The table below gives the net spin moment per atom and density for 10 crystals of two elements. All numbers come from MS-B86bl calculations run in VASP 6.6.1.

| crystal | net moment per atom (μB) | density (g/cm³) |
|---|---|---|
| NiAu (R-3m) | 0.404 | 14.9 |
| Co3Pt (Cu3Au type) | 1.544 | 12.6 |
| Fe3Pt (Cu3Au type) | 2.248 | 11.7 |
| TiCu7 (Fm-3m) | 0.115 | 8.4 |
| MnCo (CsCl type) | 2.039 | 8.3 |
| ZrCo (CsCl type) | 0.512 | 7.6 |
| VCo (CsCl type) | 0.981 | 7.6 |
| Ti3Cu4 (I4/mmm) | 0.065 | 6.9 |
| CoSi (CsCl type) | 0.456 | 6.8 |
| V2O3 (R-3c) | 0.800 | 4.8 |

There is no obvious pattern linking the net spin moment per atom to the density in these data. The largest net spin moment per atom in the table belongs to Fe3Pt (2.248 μB). The smallest net spin moment per atom belongs to Ti3Cu4 (0.065 μB).